The table below lists 14 films that contain boron with their minimum direct gap, electron affinity and ionisation energy. All of these values come from PBE calculations run in CP2K. We took the structures as relaxed with PBEsol and did not relax them again.

| crystal | crystal structure | film | minimum direct gap (eV) | electron affinity (eV) | ionisation energy (eV) |
|---|---|---|---|---|---|
| Ga5B2N7(110) | – | 11 Å, B at the surface | 1.6 | 4.877 | 6.200 |
| Al2BAs3(11-20) | P3m1 | 7.6 Å | 0.9 | 4.381 | 5.227 |
| ScBS3(100) | I-4m2 | 3.4 Å | 1.1 | 4.519 | 5.585 |
| B3BiSbAs(11-20) | P3m1 | 7.3 Å | 0.6 | 4.272 | 4.572 |
| GaBSb2(11-20) | R3m | 8.0 Å | 0.7 | 4.215 | 4.577 |
| TaBO4(110) | I4_1/amd | 4.4 Å | 3.1 | 5.003 | 8.019 |
| InBP2(11-20) | R3m | 7.3 Å | 0.8 | 4.443 | 5.053 |
| AlBP2(11-20) | P3m1 | 10.5 Å | 1.0 | 4.181 | 4.938 |
| Al2B3N5(100) | C2 | 12.5 Å | 3.7 | 2.133 | 5.695 |
| NbBO4(110) | I4_1/amd | 4.4 Å | 2.5 | 5.445 | 7.892 |
| InBAsN(11-20) | R3m | 3.5 Å | 1.8 | 3.339 | 5.066 |
| BN(11-20) | wurtzite | 12.7 Å | 4.4 | 2.648 | 6.701 |
| AlGaB2N4(010) | Cm | 7.1 Å | 2.1 | 3.175 | 5.301 |
| B2PN(11-20) | R3m | 8.7 Å | 1.0 | 4.593 | 4.828 |

The minimum direct gap is largest for BN(11-20) (4.4 eV) and smallest for B3BiSbAs(11-20) (0.6 eV). Roughly speaking, the crystals that have the larger minimum direct gap are also the ones with the higher ionisation energy, though there are exceptions. Not every pair fits. For Al2B3N5(100) the minimum direct gap is 3.7 eV and for NbBO4(110) it is 2.5 eV, so Al2B3N5(100) is ahead there. Its ionisation energy, however, is lower: 5.695 eV for Al2B3N5(100), 7.892 eV for NbBO4(110). If we split the table, the 3 crystals that contain phosphorus average 0.9 eV in minimum direct gap, and the others average 2.0 eV.